For 10 crystals of space group P6_3/mmc, the densities of states near the Fermi level were calculated with rev-vdW-DF2, using VASP, and the results are collected in the following table. The mean atomic mass given in the table is not a result of the calculations but follows directly from the formula.

\begin{tabular}{lrr}
\hline
crystal & mean atomic mass (u) & DOS within 0.2 eV of the Fermi level (states/eV per atom) \\
\hline
GeS2 & 45.58 & 0.4 \\
NbS2 & 52.34 & 0.9 \\
MoN & 54.98 & 0.4 \\
RuS2 & 55.06 & 0.9 \\
V2InN & 57.68 & 0.8 \\
SiSe2 & 62.01 & 0.4 \\
InCu2 & 80.64 & 0.2 \\
TaS2 & 81.69 & 0.8 \\
RuSe2 & 86.34 & 1.0 \\
Ni2SbTe2 & 98.87 & 0.5 \\
\hline
\end{tabular}

RuSe2 stands at the upper end of the range, with a density of states near the Fermi level of 1.0 states/eV per atom, and InCu2 at the lower end, with 0.2 states/eV per atom. Within this set of crystals, the density of states near the Fermi level does not appear to depend on the mean atomic mass in any systematic way. With a mean atomic mass of 80.64 u, InCu2 closely matches TaS2 (81.69 u), but the density of states near the Fermi level of InCu2, 0.2 states/eV per atom, is clearly distinct from the 0.8 states/eV per atom of TaS2.